Each of the 9 crystals of four elements in the table was calculated with PBEsol in VASP, and the columns give the resulting effective electron mass and effective hole mass. It is not clear from calculations of this kind whether all of these crystals can be made. Some are known only on paper.

\begin{tabular}{lrr}
\hline
crystal & electron mass (mₑ) & hole mass (mₑ) \\
\hline
Zn5CdSe2S4 (Cm) & 0.13 & 0.34 \\
HfTiSn2O6 (Amm2) & 0.96 & 0.48 \\
Zr2HfSnS8 (I-4) & 0.50 & 0.53 \\
BaSr2Sc2S6 (I4mm) & 1.00 & 0.58 \\
Y4ZnN4O (P-43m) & 0.40 & 0.78 \\
AgCNO (R3m) & 0.70 & 1.20 \\
YScTa2O8 (P1) & 2.04 & 1.83 \\
HfTiSi2O8 (Pmmm) & 0.81 & 1.99 \\
LuGa2InO6 (Cm) & 0.25 & 2.02 \\
\hline
\end{tabular}

Of all entries, YScTa2O8 has the largest effective electron mass, 2.04 mₑ, and Zn5CdSe2S4 the smallest, 0.13 mₑ. The data give no sign of a clear connection between effective electron mass and effective hole mass.